Calculations with PBEsol in VASP 6.6.1 give the shear modulus and effective electron mass of the 13 crystals that contain sulfur listed in the table below.

```
crystal,shear modulus (GPa),electron mass (mₑ)
Zn5TeSe2S2 (Imm2),29.4,0.1
GaCd2AgS4 (I-42m),19.4,0.1
ZnS (zinc blende),34.6,0.2
AlCuS2 (I-42d),35.9,0.2
Mg4GaInAg2S8 (Amm2),18.0,0.2
ZnBeGaCuS4 (I-4),42.3,0.2
Ca2TeS (P4/mmm),31.0,0.3
Ba2TeS (P4/mmm),21.0,0.4
MgZnAl4S8 (F-43m),40.1,0.4
Zn3Be3TeSe3S2 (P31m),37.7,0.4
Pb2SeSO6 (Pm),20.0,0.6
KCuS2 (Cmcm),7.6,0.6
Li2S (Pnma),25.3,0.8
```

The highest shear modulus in the table belongs to ZnBeGaCuS4 (42.3 GPa), the lowest to KCuS2 (7.6 GPa). The effective electron mass and the shear modulus do not appear to be related in any clear way for these crystals.